# Computed maximum zone-centre phonon frequency without LO shift, mean nearest-neighbour distance, formation energy and minimum optical phonon frequency across crystals that contain nitrogen

Listed here are 14 crystals that contain nitrogen with their maximum zone-centre phonon frequency without LO shift, mean nearest-neighbour distance, formation energy and minimum optical phonon frequency, each obtained from a PET-OMAD-S calculation in UPET.

| crystal | max. phonon at Γ, no LO shift (cm⁻¹) | mean nearest-neighbour distance (Å) | formation energy (eV/atom) | min. optical phonon at Γ (cm⁻¹) |
|---|---|---|---|---|
| YSc7N8 (Cmmm) | 662.9 | 2.22 | -2.0490 | 163.30 |
| Ti7MoN8 (P2/m) | 624.1 | 2.09 | -1.7571 | -174.02 |
| Sc2InN3 (Immm) | 542.9 | 2.22 | -1.3035 | 143.19 |
| Sc3Al3Ga2N8 (Cmm2) | 734.7 | 1.95 | -1.3003 | 135.06 |
| Zr3Hf3SiC2N3 (Cm) | 577.5 | 2.25 | -1.2842 | 103.64 |
| Zr3RuN4 (P-6m2) | 623.0 | 2.22 | -1.1472 | -285.46 |
| Al6GaSbN8 (Pm) | 799.9 | 1.91 | -0.9955 | 58.85 |
| ZrNb2RuN4 (P-6m2) | 641.1 | 2.18 | -0.8785 | -182.42 |
| Ta3VC2N2 (P3m1) | 674.9 | 2.18 | -0.8183 | 85.99 |
| YAlGa4N6 (P3m1) | 744.8 | 1.96 | -0.8180 | -27.91 |
| HfSi4CN8 (Pm) | 1156.7 | 1.67 | -0.7726 | -339.11 |
| Ga2B2SbN3 (Amm2) | 1785.2 | 1.66 | -0.0608 | -35.14 |
| Cu4BN2Cl (P4/mmm) | 1409.8 | 1.86 | 0.1027 | 49.37 |
| AlB5Sb3N3 (Pm) | 1276.8 | 1.77 | 0.1599 | 75.19 |

Looking across the table, maximum zone-centre phonon frequency without LO shift and formation energy tend to rise together, although the trend is not strict. Against this trend, YSc7N8 has a higher maximum zone-centre phonon frequency without LO shift than Zr3Hf3SiC2N3 (662.9 cm⁻¹ and 577.5 cm⁻¹), but its formation energy of -2.0490 eV/atom is lower than the -1.2842 eV/atom of Zr3Hf3SiC2N3. In the comparison of Sc3Al3Ga2N8 with ZrNb2RuN4, we found a further exception. Here Sc3Al3Ga2N8 has the higher maximum zone-centre phonon frequency without LO shift (734.7 cm⁻¹ versus 641.1 cm⁻¹ for ZrNb2RuN4), and still its formation energy is lower (-1.3003 eV/atom versus -0.8785 eV/atom). Averaged over the 3 crystals that contain boron, the formation energy is 0.0673 eV/atom, compared with -1.1931 eV/atom for all others. For formation energy, the range runs from -2.0490 eV/atom for YSc7N8 up to 0.1599 eV/atom for AlB5Sb3N3. For the phonon frequencies listed here, any negative value denotes an imaginary frequency. Such a value means the structure, as set up, is not stable.